What follows are 11 crystals that contain aluminium with their effective electron mass, effective hole mass and mean nearest-neighbour distance. Every value comes from our own PBEsol calculations in GPAW 26.7.0.

| crystal | structure | electron mass (mₑ) | hole mass (mₑ) | mean nearest-neighbour distance (Å) |
|---|---|---|---|---|
| AlGa2InAs4 | P-4m2 | 0.03 | 0.1 | 2.488 |
| AlGa2SbAs2 | Cm | 0.04 | 0.1 | 2.490 |
| AlGa2As3 | Pm | 0.05 | 0.1 | 2.460 |
| AlInAs2 | I-42d | 0.05 | 0.1 | 2.503 |
| AlGaAg2Te4 | Pc | 0.07 | 0.2 | 2.659 |
| Al2CuAuSe4 | I-4 | 0.08 | 0.3 | 2.429 |
| AlCuAsCl | R3m | 0.19 | 0.3 | 2.327 |
| Al3B3SbP2N3 | P31m | 0.28 | 0.5 | 1.794 |
| Al2GaInSeS5 | Pm | 0.37 | 0.7 | 2.303 |
| ScAlInN3 | P3m1 | 0.53 | 0.7 | 2.170 |
| BaTiAl2O6 | P4/mmm | 0.90 | 1.7 | 1.986 |

The effective hole mass and the mean nearest-neighbour distance mostly move in opposite directions here, with a few crystals out of step. An exception to watch for is AlGaAg2Te4. Its effective hole mass of 0.2 mₑ is above the 0.1 mₑ of AlGa2InAs4, and still its mean nearest-neighbour distance (2.659 Å) is larger than that of AlGa2InAs4 (2.488 Å). The mean nearest-neighbour distance ranges from 1.794 Å for Al3B3SbP2N3 up to 2.659 Å for AlGaAg2Te4.